## Calculated distance to the site's neighbours, density of states near the Fermi level and substitution energy for point defects in crystals that contain vanadium

The values in the following table are distance to the site's neighbours, density of states near the Fermi level and substitution energy for 9 point defects in crystals that contain vanadium, all computed with PBEsol in VASP.

| crystal | crystal structure | defect | mean distance to neighbours (Å) | DOS within 0.4 eV of the Fermi level (states/eV per atom) | substitution energy (eV) |
|---|---|---|---|---|---|
| VSi3C4 | P3m1 | P-doped, cell of 32 atoms | 2.159 | 0.332 | 1.515 |
| VO2 | P4_2/mnm | W-doped, cell of 24 atoms | 1.928 | 0.496 | 0.920 |
| V6GaSi | Pm-3 | Cu-doped, cell of 32 atoms | 2.621 | 1.297 | 1.157 |
| ZrV2 | cubic Laves | Ti-doped, cell of 24 atoms | 2.983 | 1.760 | 0.151 |
| VSiC2 | R3m | Sc-doped, cell of 28 atoms | 2.166 | 0.401 | −0.627 |
| TaVC2 | I4_1/amd | W-doped, cell of 32 atoms | 2.149 | 0.510 | 1.279 |
| VRh | P4/mmm | Ni-doped, cell of 32 atoms | 2.614 | 1.067 | 0.359 |
| V3Si | Pm-3n | Sb-doped, cell of 32 atoms | 2.709 | 1.198 | 1.121 |
| ZrVC2 | R-3m | Ta-doped, cell of 28 atoms | 2.182 | 0.402 | −0.666 |

There is a tendency for distance to the site's neighbours and density of states near the Fermi level to go up together, with some exceptions. Compare P-doped VSi3C4 and W-doped VO2: distance to the site's neighbours 2.159 Å and 1.928 Å, density of states near the Fermi level 0.332 states/eV per atom and 0.496 states/eV per atom. Here the crystal with the larger distance to the site's neighbours has the lower density of states near the Fermi level, against the trend. Taking the 4 crystals that contain carbon separately, their mean density of states near the Fermi level comes to 0.411 states/eV per atom, while the others average 1.164 states/eV per atom. The highest density of states near the Fermi level in the table belongs to Ti-doped ZrV2 (1.760 states/eV per atom), the lowest to P-doped VSi3C4 (0.332 states/eV per atom).